Calculated Young's modulus, longitudinal speed of sound and Poisson's ratio of crystals that contain platinum

For 12 crystals that contain platinum, the Young's modulus, longitudinal speed of sound and Poisson's ratio were calculated in UPET at the PET-OMAD-S level and are listed in the table.

```
crystal	structure	Young's modulus (GPa)	longitudinal speed of sound (km/s)	Poisson's ratio
PtPbTeSe	R3m	38.8	2.8	0.396
LaZnGaPt	R3m	56.8	3.5	0.392
Ni3PtSi8	Pm-3m	100.5	5.8	0.388
PdPtPbSb	P3m1	82.8	3.5	0.375
GaPt3	I4/mcm	175.8	4.1	0.368
CuPt	P4/mmm	169.7	4.2	0.357
PdPt3Si4	Pm	173.1	4.8	0.339
PdPtSi2	Pmn2_1	170.8	5.1	0.334
LuPtSi	Pnma	145.1	4.1	0.327
Pt5Rh3	I4/mmm	280.4	4.7	0.325
CaCu4Pt	P-6m2	129.8	4.5	0.311
Pt4As7N	R3	181.5	4.7	0.288
```

The highest Poisson's ratio in the table belongs to PtPbTeSe (0.396), the lowest to Pt4As7N (0.288). There is a general tendency for the Young's modulus to be lower in crystals where the Poisson's ratio is higher.

The tendency does not hold for GaPt3 and CaCu4Pt. With a Poisson's ratio of 0.368 against 0.311, GaPt3 still has a Young's modulus of 175.8 GPa, which is higher than the 129.8 GPa of CaCu4Pt. LuPtSi and Pt5Rh3 have nearly the same Poisson's ratio (0.327 and 0.325) but clearly different Young's moduli (145.1 GPa and 280.4 GPa).